# Computed mean nearest-neighbour distance, Debye temperature and Young's modulus for a set of crystals that contain iron

Each row gives the mean nearest-neighbour distance, Debye temperature and Young's modulus of one of 18 crystals that contain iron, as calculated with PET-OMat-S in UPET.

```
crystal,structure,mean nearest-neighbour distance (Å),elastic Debye temperature (K),Young's modulus (GPa)
Fe7Co5Ni2,P2/m,2.445,360,133.11
MnFe2Ni3,P2/m,2.495,417,169.23
MnFe2,P-3m1,2.435,451,199.78
La2AlFeO6,C2/m,2.031,522,201.07
LuYFe4,F-43m,2.680,298,109.24
FePdSiGe,P2_1,2.371,364,143.49
Fe3NiO4,Pm-3m,2.179,402,109.01
SrFe2PbO6,P4/mmm,2.118,480,191.70
Mn2FeTe3,R32,2.767,222,59.46
Fe4NiCu2Pt,Amm2,2.537,367,174.42
TiFePd,Imma,2.586,382,163.96
AlFeCo2,P4/mmm,2.466,543,251.41
SrLaFe2O5,P4/mmm,2.146,413,130.32
NaFeBi2O6,R3,2.125,354,119.75
FeCo2Ni,I-4m2,2.495,451,207.56
FePd6Pt,Cmcm,2.734,285,143.82
MnFeAgO4,Imma,2.021,386,106.05
FeNi4GeO8,F-43m,1.900,506,163.56
```

Crystals with a higher Young's modulus mostly have a higher Debye temperature as well. FePd6Pt goes against this: its Young's modulus is higher than that of MnFeAgO4 (143.82 GPa against 106.05 GPa), yet its Debye temperature is lower (285 K against 386 K).